**Crystals that contain gallium, calculated mean nearest-neighbour distance and formation energy**

The mean nearest-neighbour distance and formation energy below were calculated for 14 crystals that contain gallium with WC, using SIESTA 5.4.2.

| crystal | structure | mean nearest-neighbour distance (Å) | formation energy (eV/atom) |
|---|---|---|---|
| AlGaAu | half-Heusler | 2.6275 | −0.306 |
| GaSb2AsP2 | Imm2 | 2.5538 | 0.229 |
| GaInSbAs | R3m | 2.6275 | −0.096 |
| Sc4AlGa2InN8 | Cm | 2.1600 | −1.399 |
| GaIn3Te2S2 | F222 | 2.8141 | −0.305 |
| GaIn3Sb4 | P-43m | 2.7475 | −0.079 |
| Ga5InAs3P3 | P3m1 | 2.4211 | −0.295 |
| AlGa2InAs2N2 | Pc | 2.1125 | −0.361 |
| Ga2InAs2P | P3m1 | 2.4507 | −0.286 |
| GaAs | zinc blende | 2.4706 | −0.328 |
| AlGa2N3 | P6_3mc | 1.9265 | −1.068 |
| AlGaO3 | C2/m | 1.8187 | −2.554 |
| Al3GaFe2 | C2 | 2.4932 | −0.272 |
| GaCd2CuS4 | Cm | 2.3527 | −0.560 |

By and large, the crystals with the higher formation energy are also those with the larger mean nearest-neighbour distance. Compare GaSb2AsP2 with GaIn3Te2S2. With 0.229 eV/atom, GaSb2AsP2 has the higher formation energy (against −0.305 eV/atom), yet its mean nearest-neighbour distance of 2.5538 Å is smaller than the 2.8141 Å of GaIn3Te2S2. Ga2InAs2P likewise runs against the trend. Its formation energy of −0.286 eV/atom is higher than the −0.306 eV/atom of AlGaAu, while its mean nearest-neighbour distance of 2.4507 Å is smaller than the 2.6275 Å of AlGaAu. The mean nearest-neighbour distance is largest for GaIn3Te2S2, at 2.8141 Å, and smallest for AlGaO3, at 1.8187 Å. Not all of these crystals are necessarily makeable, which these calculations cannot show. Some exist only on paper.